# Formation energy, elastic constant C12, elastic constant C44 and volume per atom of crystals that contain indium

Each row gives formation energy, elastic constant C12, elastic constant C44 and volume per atom for one of 9 crystals that contain indium. The numbers were calculated with PET-OMat-S, using UPET.

```
crystal              formation energy (eV/atom)  C12 (GPa)  C44 (GPa)  volume per atom (Å³)
InAlN2 (R-3m)                             -0.37     126.17     104.45                 10.69
Hf3InN4 (Pm-3m)                           -1.17     114.31      92.56                 12.08
Mn3In2Co6Sb (P-3m1)                       -0.03     105.85      65.20                 13.36
Al2InSb2N (I-4m2)                         -0.05      71.86      19.50                 22.93
In4NiCu (I422)                            -0.05      59.41      12.10                 19.31
YMgInAu (F-43m)                           -0.58      58.50      26.43                 22.37
In2Au2Bi (P3m1)                           -0.12      47.49       4.42                 25.83
LiLu4InS8 (F-43m)                         -1.75      43.97      28.71                 24.00
AlGaIn2As4 (P3m1)                         -0.29      36.73      25.84                 26.61
```

In this table, the volume per atom tends to drop as the elastic constant C12 rises. The tendency does not hold for Al2InSb2N compared with In4NiCu. Al2InSb2N has the higher elastic constant C12, 71.86 GPa against 59.41 GPa. Its volume per atom of 22.93 Å³ is still larger than the 19.31 Å³ of In4NiCu.

The highest elastic constant C12 in the table belongs to InAlN2, at 126.17 GPa. The lowest belongs to AlGaIn2As4, at 36.73 GPa. The 3 crystals that contain nitrogen have a mean elastic constant C12 of 104.11 GPa. The others average 58.66 GPa.